The table lists the volume per atom, net spin moment per atom and formation energy of 11 crystals of space group Pm, calculated with PBE in VASP 6.6.1. The mean atomic mass is not a calculated result but follows from the formula.

```
crystal,volume per atom (Å³),mean atomic mass (u),net moment per atom (μB),formation energy (eV/atom)
Mn2ZnCdTe4,32.4,99.8,1.2,-0.27
Mn3Cu2AuSn2,15.9,90.8,1.2,0.11
Mn2FeAs3,14.0,65.1,0.6,-0.23
ZrFe2WSi2,13.8,73.8,0.1,-0.49
V9CrGa4Fe2,13.0,56.3,0.0,-0.19
Ti3Cr9Si4,12.3,45.2,0.0,-0.37
V3NiP2,12.2,45.6,0.0,-0.78
FeCoNi8PdPt,11.8,73.8,0.9,-0.03
VSiC2,11.1,25.8,0.1,0.06
Fe9Ir3B4,10.5,70.2,1.3,-0.21
TaMn3B4,9.1,48.6,0.2,-0.45
```

Averaged over the 3 crystals that contain vanadium, the net spin moment per atom is 0.0 μB. For the others it is 0.7 μB. Crystals with a larger net spin moment per atom mostly have a higher mean atomic mass as well. One exception is Mn2FeAs3 compared with ZrFe2WSi2: a larger net spin moment per atom (0.6 μB against 0.1 μB), but a lower mean atomic mass (65.1 u against 73.8 u). Likewise, VSiC2 has a larger net spin moment per atom than V9CrGa4Fe2 (0.1 μB against 0.0 μB), yet its mean atomic mass is lower, at 25.8 u against 56.3 u.